# Calculated volume per atom, effective electron mass and minimum direct gap of crystals that contain magnesium

The table lists the volume per atom, effective electron mass and minimum direct gap of 9 crystals that contain magnesium, calculated with rev-vdW-DF2 in VASP 6.6.1.

| crystal | structure | volume per atom (Å³) | electron mass (mₑ) | minimum direct gap (eV) |
|---|---|---|---|---|
| MgSnO3 | P4mm | 13.90 | 0.21 | 1.3 |
| MgZn2SnO4 | Cm | 12.53 | 0.24 | 1.7 |
| MgSnS2 | P-6m2 | 29.27 | 0.25 | 0.5 |
| Mg4SnTeSe4 | R3m | 22.99 | 0.26 | 1.4 |
| MgSiO3 | R3m | 11.22 | 0.29 | 0.4 |
| MgSn3O4 | Cm | 15.90 | 0.39 | 1.4 |
| MgSnO2 | Aem2 | 13.34 | 0.40 | 1.8 |
| Li2MgCdF6 | P4/mmm | 14.60 | 0.58 | 4.9 |
| Li2MgZnF6 | P4/mmm | 12.28 | 0.61 | 5.6 |

Among the listed crystals, the volume per atom of MgSnS2 is largest and that of MgSiO3 is smallest, with 29.27 Å³ and 11.22 Å³ respectively. In this table, the volume per atom does not follow the effective electron mass in any clear way. Averaged over the 5 crystals that contain oxygen, the volume per atom is 13.38 Å³. For the other crystals the average is 19.79 Å³.